The table lists the substitution energy and change in volume per atom of 8 point defects in crystals that contain oxygen, calculated with PET-OMAD-S in UPET.

| crystal | crystal structure | defect | substitution energy (eV) | change in volume (%) |
|---|---|---|---|---|
| K2NbSbO6 | Pmm2 | Ba-doped, cell of 40 atoms | -2.6 | 1.847 |
| HfWO4 | Cmmm | In-doped, cell of 24 atoms | -1.5 | 1.795 |
| LiInO | Cmmm | Mg-doped, −0.8% biaxial strain in the (110) plane, cell of 24 atoms | -1.2 | 0.131 |
| BiVO4 | I4_1/a | Mg-doped, cell of 24 atoms | -1.1 | -5.002 |
| Ag5Pb2O6 | P-31m | Cu-doped, cell of 26 atoms | -0.3 | -1.757 |
| AlAgO2 | P6_3/mmc | Au-doped, cell of 32 atoms | 0.2 | 0.085 |
| LiOsO3 | R-3c | Bi-doped, cell of 40 atoms | 0.9 | 3.128 |
| GaCuSn2O6 | R3 | Hg-doped, cell of 40 atoms | 3.4 | 2.186 |

The values show no clear connection between substitution energy and change in volume per atom.

The defects are neutral, and their energies are for atoms exchanged with the pure elements.